For 13 crystals that contain carbon, the following table gives the density, minimum optical phonon frequency, elastic constant C12 and elastic constant C33. All values were calculated with PET-OMAD-S, using UPET.

| crystal | density (g/cm³) | min. optical phonon at Γ (cm⁻¹) | C12 (GPa) | C33 (GPa) |
|---|---|---|---|---|
| CaCN2 (R-3m) | 2.33 | 245.0 | 37.2 | 203.5 |
| SrC2 (I4/mmm) | 3.35 | 186.6 | 29.8 | 191.8 |
| Ti3Si5C8 (P-4) | 3.48 | 168.0 | 144.3 | 266.8 |
| TiTaSiC (R3m) | 8.45 | 148.9 | 118.0 | 316.4 |
| NbSiGeC (P3m1) | 5.30 | 124.5 | 137.5 | 236.2 |
| TiWC (I-4m2) | 10.73 | 114.5 | 145.2 | 230.0 |
| Si6GeC7 (R3m) | 3.65 | 102.2 | 109.0 | 506.3 |
| Ti5NbAl2C4 (P3m1) | 4.79 | 72.2 | 85.7 | 272.3 |
| TaNbC2 (P3m1) | 11.25 | 67.7 | 175.8 | 424.1 |
| ZrMoCN (P4/mmm) | 8.03 | 61.5 | 234.4 | 454.3 |
| TaNb3Si2C6 (P3m1) | 6.37 | 44.5 | 134.9 | 375.9 |
| SiSn3C6 (R3m) | 5.80 | 27.8 | 113.8 | 207.7 |
| ZrSi7C8 (P3m1) | 3.61 | 16.0 | 119.7 | 466.1 |

There is a tendency for elastic constant C12 and density to go together: a higher elastic constant C12 generally comes with a higher density. The tendency has exceptions. One is Ti3Si5C8, which has a higher elastic constant C12 than SiSn3C6 (144.3 GPa against 113.8 GPa) but a density of 3.48 g/cm³, lower than the 5.80 g/cm³ of SiSn3C6.

NbSiGeC and TiTaSiC also run against the tendency. Although the elastic constant C12 of NbSiGeC is higher (137.5 GPa, compared with 118.0 GPa for TiTaSiC), its density is lower, at 5.30 g/cm³ as opposed to 8.45 g/cm³. Looking down the column for elastic constant C12, we find the highest value for ZrMoCN (234.4 GPa) and the lowest for SrC2 (29.8 GPa). Although TiTaSiC and ZrSi7C8 are almost alike in elastic constant C12 (118.0 GPa against 119.7 GPa), they are clearly apart in density, with 8.45 g/cm³ and 3.61 g/cm³.